## Calculated band gap and surface energy of films that contain sulfur

Below, the band gap and surface energy are listed for 13 films that contain sulfur. These values were obtained from calculations with r2SCAN in the unnamed code.

```
crystal,crystal structure,film,band gap (eV),surface energy (J/m²)
Sn4S5(001),I4/m,8.3 Å,0.00,0.3
Ni3S2(0001),R32,9.5 Å,0.00,1.4
SnSeS(110),Imma,8.1 Å,1.00,0.3
Zn2CdHg3Se3S3(10-10),P31m,6.2 Å,2.07,0.3
RuS2(001),Pa-3,11.2 Å,1.11,1.3
PaSO(110),half-Heusler,8.4 Å,0.00,-0.8
MgCdS2(11-20),P3m1,12.2 Å,2.81,0.5
AgSbS(100),Pnma,12.3 Å,0.50,0.3
Cu2GeSe2S(100),Cmc2_1,11.5 Å,0.68,0.2
CeS(110),rock salt,10.1 Å,0.00,1.3
ZnS(11-20),wurtzite,5.8 Å,3.29,0.5
CuInS2(11-20),P6_3/mmc,9.8 Å,1.32,0.4
NiSbS(001),P2_13,5.9 Å,0.00,0.5
```

When the crystals are compared by band gap and by surface energy, no clear connection between the two is found.